Here we look at 12 crystals that contain carbon. For each of them the table gives the bulk modulus and elastic constant C33, calculated with GFN1-xTB in tblite 0.8.0.

| crystal | structure | bulk modulus (GPa) | C33 (GPa) |
|---|---|---|---|
| LiCdC12 | P6/mmm | 114.0 | 32 |
| Ge5C7 | P3m1 | 85.7 | 87 |
| Si3Ge4Sn2C | R3m | 82.2 | 132 |
| Ge4C | I-4m2 | 91.3 | 137 |
| Ge4PbC3 | P3m1 | 101.6 | 252 |
| HfV5CN5 | P3m1 | 183.4 | 278 |
| Si4SnC3 | P3m1 | 136.7 | 282 |
| TaSi4C5 | P3m1 | 183.9 | 377 |
| TaSi5C6 | P3m1 | 187.8 | 390 |
| Si4SnC5 | P3m1 | 199.4 | 422 |
| Si7SnC8 | P3m1 | 201.4 | 437 |
| GeSnC14 | P-42m | 370.7 | 614 |

Among the crystals in the table, GeSnC14 has the highest bulk modulus (370.7 GPa), and Si3Ge4Sn2C has the lowest bulk modulus (82.2 GPa). Crystals with a higher elastic constant C33 tend to have a higher bulk modulus as well. The tendency is not without exceptions. Compare Si3Ge4Sn2C with LiCdC12: the elastic constant C33 of Si3Ge4Sn2C, 132 GPa, is higher than the 32 GPa of LiCdC12, and yet the bulk modulus of Si3Ge4Sn2C, 82.2 GPa, is lower than that of LiCdC12, 114.0 GPa.